Below are the density of states near the Fermi level, maximum shift of a host atom and outward shift of the neighbours of 17 point defects in crystals that contain tellurium. We calculated them with r2SCAN+D3(BJ), using the unnamed code.

```
crystal     crystal structure                                             defect  DOS within 0.4 eV of the Fermi level (states/eV per atom)  max. shift of a host atom (Å)  mean outward shift of neighbours (Å)
ReMo3TeS7                P3m1          S vacancy (site 6 of 7), cell of 35 atoms                                                      0.243                          0.082                                 0.014
W2Te3Se                    Pm          W vacancy (site 3 of 4), cell of 23 atoms                                                      0.384                          0.629                                 0.048
HfTaTeSe3                  Pm         Se vacancy (site 4 of 6), cell of 23 atoms                                                      0.474                          0.088                                −0.056
TiMoTe2Se2               P3m1        Te vacancy (next to 3 Ti), cell of 23 atoms                                                      0.206                          0.997                                 0.292
Zr3PtTe4S4                 Pm         Zr vacancy (site 2 of 3), cell of 23 atoms                                                      0.260                          2.155                                −0.166
Hf2Te3S                  C2/m         Hf vacancy (8-fold site), cell of 35 atoms                                                      0.278                          0.330                                 0.298
PtTe2               CdI2 type                Te-on-Pt antisite, cell of 27 atoms                                                      0.399                          0.249                                 0.248
Ta2W2TeS7                P3m1   Te-on-S antisite (site 3 of 7), cell of 36 atoms                                                      0.427                          0.154                                 0.131
Hf2TeSe2S                  Pm   S-on-Se antisite (site 2 of 2), cell of 24 atoms                                                      0.053                          0.024                                −0.016
Zr3Te2                 I4/mmm        Zr vacancy (13-fold site), cell of 24 atoms                                                      0.687                          0.248                                −0.042
PtTeS                   P-3m1                 S-on-Te antisite, cell of 24 atoms                                                      0.337                          0.169                                −0.069
ZrHfTe2Se2               P3m1                Te-on-Zr antisite, cell of 24 atoms                                                      0.081                          0.162                                 0.082
HfPtTe2Se2               P3m1                       Pt vacancy, cell of 23 atoms                                                      0.435                          0.375                                −0.181
Zr2HfNbTe8               C2/m         Te vacancy (site 2 of 4), cell of 23 atoms                                                      0.392                          0.561                                 0.405
Pt5Te2Se8               P-3m1  Se-on-Pt antisite (site 2 of 3), cell of 45 atoms                                                      0.271                          0.146                                 0.142
Sb8Te3                   R-3m         Sb vacancy (site 2 of 4), cell of 32 atoms                                                      0.278                          0.148                                −0.015
Hf5Te3Se7                P3m1         Hf vacancy (site 3 of 5), cell of 59 atoms                                                      0.184                          0.854                                 0.036
```

The largest outward shift of the neighbours belongs to the Te vacancy in Zr2HfNbTe8, with 0.405 Å. The smallest outward shift of the neighbours belongs to the Pt vacancy in HfPtTe2Se2, with −0.181 Å. Knowing the density of states near the Fermi level of a crystal here does not help to guess its outward shift of the neighbours.